I calculated the minimum direct gap and ionisation energy of 9 films that contain selenium with PBEsol, using the unnamed code, and the table lists the results.

```
crystal,crystal structure,film,minimum direct gap (eV),ionisation energy (eV)
Sn3Te2Se(10-10),P-3m1,7.6 Å,0.56,4.848
Pb3Se2S(010),Immm,12.1 Å,0.91,4.449
PbSe(110),–,"9 Å, Pb at the surface",1.07,4.756
BaSe(110),rock salt,11.6 Å,1.44,3.791
Zn5TeSe4(100),I-4m2,6.1 Å,1.60,5.311
ZnHgSeS(11-20),R3m,4.1 Å,1.72,5.704
Lu2Se3(010),Immm,5.5 Å,1.89,5.739
Zn4Se3S(11-20),R3m,7.9 Å,2.04,5.777
Mg5Se2S3(010),Cm,8.2 Å,2.97,6.310
```

On the whole, the minimum direct gap is larger where the ionisation energy is higher. The minimum direct gap of Sn3Te2Se(10-10) is smaller than that of BaSe(110) (0.56 eV against 1.44 eV), even though Sn3Te2Se(10-10) has the higher ionisation energy (4.848 eV against 3.791 eV).